I ran PBE+D3 calculations in SIESTA 5.4.2 for 6 crystals of space group P3_221, and the table collects their lattice parameter a and minimum direct gap. The mean atomic mass column comes from the chemical formula alone.

| crystal | a (Å) | minimum direct gap (eV) | mean atomic mass (u) |
|---|---|---|---|
| GeO2 | 4.959 | 2.955 | 35 |
| SiO2 | 4.859 | 6.064 | 20 |
| HgTe | 4.515 | 0.480 | 164 |
| S | 4.273 | 1.968 | 32 |
| Se | 4.066 | 0.381 | 79 |
| HgO | 3.595 | 0.725 | 108 |

Crystals with a larger minimum direct gap mostly have a lower mean atomic mass, though not in every case. One exception is GeO2: its minimum direct gap is larger than that of S (2.955 eV against 1.968 eV), yet its mean atomic mass is higher (35 u against 32 u). For the crystals that contain oxygen, 3 in all, the minimum direct gap averages 3.248 eV. For the remaining ones it averages 0.943 eV. Minimum direct gap ranges from 0.381 eV for Se up to 6.064 eV for SiO2.